Table of ionisation energy and band gap for films with (11-20) faces

For 15 films with (11-20) faces, the table gives the ionisation energy and band gap as calculated with WC in SIESTA. The calculations use structures previously relaxed with PBE.

```
crystal             crystal structure             film  ionisation energy (eV)  band gap (eV)
InCuSeS(11-20)                   P3m1            8.0 Å                   4.989            0.3
MgZnO2(11-20)                    P3m1            4.9 Å                   5.390            2.3
Si5Ge(11-20)                     P3m1  5.9 Å, H-capped                   4.772            1.4
SiC(11-20)                   wurtzite  9.3 Å, H-capped                   5.083            2.8
Sn2Pb3SeS4(11-20)                 R3m            8.5 Å                   4.413            1.1
LiNbO3(11-20)                     R3c           10.4 Å                   6.634            3.0
Mg3HgSeS3(11-20)                 P3m1            6.2 Å                   5.705            2.3
KCaCO3F(11-20)                  P-6m2           12.9 Å                   5.459            4.3
Li2TaNbO6(11-20)                  R-3            5.2 Å                   6.611            3.5
HgSnCO(11-20)                     R3m            3.6 Å                   4.913            0.8
Al2In3As2P3(11-20)                R3m            8.3 Å                   5.198            1.3
Ga2InAs3(11-20)                  P3m1            4.2 Å                   5.180            1.6
MgCd2Te2Se(11-20)                P3m1            9.1 Å                   5.589            1.8
Zn5Te3Se2(11-20)                  R3m            4.3 Å                   5.596            2.7
GaAlAs2(11-20)                    R3m           12.2 Å                   5.083            1.0
```

The crystals with a larger band gap mostly also have a higher ionisation energy. SiC(11-20) runs against this tendency: its band gap is larger than that of MgCd2Te2Se(11-20) (2.8 eV vs. 1.8 eV), but its ionisation energy is lower (5.083 eV vs. 5.589 eV). Likewise, Si5Ge(11-20) has a larger band gap than GaAlAs2(11-20) (1.4 eV vs. 1.0 eV) but a lower ionisation energy (4.772 eV vs. 5.083 eV). Of all entries, LiNbO3(11-20) has the highest ionisation energy and Sn2Pb3SeS4(11-20) the lowest ionisation energy, with 6.634 eV and 4.413 eV. The mean ionisation energy is 5.801 eV for the 5 crystals that contain oxygen and 5.161 eV for the others.